A table of longitudinal speed of sound, elastic constant C13 and transverse speed of sound for crystals that contain mercury

This table lists the longitudinal speed of sound, elastic constant C13 and transverse speed of sound of 16 crystals that contain mercury. All values were calculated with PET-OMAD-S in UPET 0.3.1.

| crystal | structure | longitudinal speed of sound (km/s) | C13 (GPa) | transverse speed of sound (km/s) |
|---|---|---|---|---|
| ZnHgSeS | R3m | 3.61 | 42 | 1.77 |
| ZnHgS2 | P4/mmm | 4.12 | 61 | 2.09 |
| Mg2HgS3 | P3m1 | 4.38 | 41 | 1.98 |
| Ba2HgH6 | I4/mmm | 3.14 | 25 | 1.83 |
| CdHgS2 | P6_3mc | 3.57 | 43 | 1.56 |
| Mg3HgS4 | P-4m2 | 4.68 | 50 | 2.15 |
| Cd2HgSe3 | I-4m2 | 3.30 | 46 | 1.50 |
| HgPbTe2 | R-3m | 2.57 | 36 | 1.12 |
| HgSe | wurtzite | 2.87 | 36 | 1.25 |
| MgHg2Te3 | I-4m2 | 2.69 | 33 | 1.12 |
| HgS | wurtzite | 3.16 | 43 | 1.32 |
| BeHgS2 | P6_3mc | 4.26 | 48 | 2.24 |
| Hg2TeSe | R3m | 2.76 | 31 | 1.24 |
| Hg2TeS | P3m1 | 2.72 | 34 | 1.02 |
| CdHg2Te3 | I-4m2 | 2.68 | 35 | 1.18 |
| MgHg3Se2S2 | P3m1 | 3.19 | 38 | 1.34 |

The longitudinal speed of sound and the transverse speed of sound tend to rise together in this table. A crystal with a higher longitudinal speed of sound will most often have a higher transverse speed of sound. A few may break the pattern. Not every pair follows the trend. For Cd2HgSe3 the longitudinal speed of sound is 3.30 km/s and the transverse speed of sound is 1.50 km/s. For Ba2HgH6 they are 3.14 km/s and 1.83 km/s. So Cd2HgSe3 has the higher longitudinal speed of sound, but its transverse speed of sound is lower.

Take Ba2HgH6 and MgHg3Se2S2. By longitudinal speed of sound they are almost twins, at 3.14 km/s and 3.19 km/s. By transverse speed of sound they differ clearly, at 1.83 km/s and 1.34 km/s. In this set, Mg3HgS4 has the highest longitudinal speed of sound: 4.68 km/s. HgPbTe2 lies at the other end, with 2.57 km/s. The mean longitudinal speed of sound is 2.68 km/s for the 5 crystals that contain tellurium. It is 3.66 km/s for the others in the table.